### Density of states near the Fermi level and work function of films with (100) faces that contain nickel

The density of states near the Fermi level and work function below were calculated for 14 films with (100) faces that contain nickel with PBE, using CP2K. Relaxation of the structures was done earlier with PBEsol, not with the method used here.

| crystal | crystal structure | film | DOS within 0.2 eV of the Fermi level (states/eV per atom) | work function (eV) |
|---|---|---|---|---|
| CoNiSi4(100) | C2/m | 18.5 Å | 0.20 | 4.906 |
| NiPdSi2(100) | P2_1 | 13.4 Å | 0.40 | 4.856 |
| NiSi2(100) | I4/mcm | 8.2 Å | 0.40 | 5.000 |
| NiIrRuSi6(100) | Imm2 | 3.9 Å | 0.43 | 4.755 |
| Al3CoNi2(100) | Cmmm | 8.1 Å | 0.44 | 4.954 |
| Al3NiRu(100) | I4mm | 10.7 Å | 0.46 | 4.208 |
| Co2NiSi6(100) | I4/mmm | 3.8 Å | 0.52 | 4.773 |
| NiPtGe(100) | Pmmn | 9.8 Å | 0.56 | 4.760 |
| NiPdSn2(100) | Pmn2_1 | 5.8 Å | 0.57 | 4.251 |
| LaNi2As2(100) | P4/nmm | 6.3 Å | 0.62 | 3.758 |
| InNi2Sb(100) | Pmn2_1 | 3.8 Å | 0.72 | 4.125 |
| Fe2Ni(100) | C2/m | 6.1 Å | 0.83 | 4.610 |
| HfVNiSi2(100) | I-4m2 | 5.6 Å | 0.99 | 4.239 |
| NbCoNiSi2(100) | I-4m2 | 3.6 Å | 1.14 | 4.535 |

The highest density of states near the Fermi level belongs to NbCoNiSi2(100) at 1.14 states/eV per atom, the lowest density of states near the Fermi level to CoNiSi4(100) at 0.20 states/eV per atom. On the whole, the work function is smaller where the density of states near the Fermi level is higher. Compare Fe2Ni(100) and Al3NiRu(100): the density of states near the Fermi level of Fe2Ni(100) is higher (0.83 states/eV per atom against 0.46 states/eV per atom), but its work function is larger (4.610 eV against 4.208 eV).